## Computed lattice parameter a and band gap, crystals of space group I-42m that contain selenium

Here we list 19 crystals of space group I-42m that contain selenium together with their lattice parameter a and band gap. The values are results of r2SCAN calculations that we run in the unnamed plane-wave code.

```
crystal,a (Å),band gap (eV)
Zr2HfTiSe8,6.500,0.57
BaNa2SiSe4,7.427,2.67
LiAlCd2Se4,6.018,2.21
ZrHf2SnSe8,6.507,0.76
Li2CdGeSe4,5.811,1.88
Mg2GaCuSe4,5.778,1.43
CdCu2GeSe4,5.774,0.16
ZnAu2SnSe4,5.835,0.00
Ag2HgSnSe4,6.037,0.00
Cu2AgAsSe4,5.804,0.00
MgCu2SnSe4,5.799,0.22
MgAg2SiSe4,5.768,1.24
Zn2GaAgSe4,5.824,1.27
Cu2ZnSnSe4,5.690,0.00
FeCu2GeSe4,5.608,0.22
Au2HgSiSe4,5.935,0.00
ZnAl2Se4,5.453,2.69
ZnCu2PbSe4,5.787,0.00
Ag2HgGeSe4,5.924,0.00
```

The lattice parameter a does not follow the band gap in any clear way here. A nearly equal band gap (2.67 eV for BaNa2SiSe4, 2.69 eV for ZnAl2Se4) does not bring a similar lattice parameter a here, since the values are 7.427 Å and 5.453 Å. Of all crystals in the table, BaNa2SiSe4 has the largest lattice parameter a (7.427 Å) and ZnAl2Se4 the smallest (5.453 Å).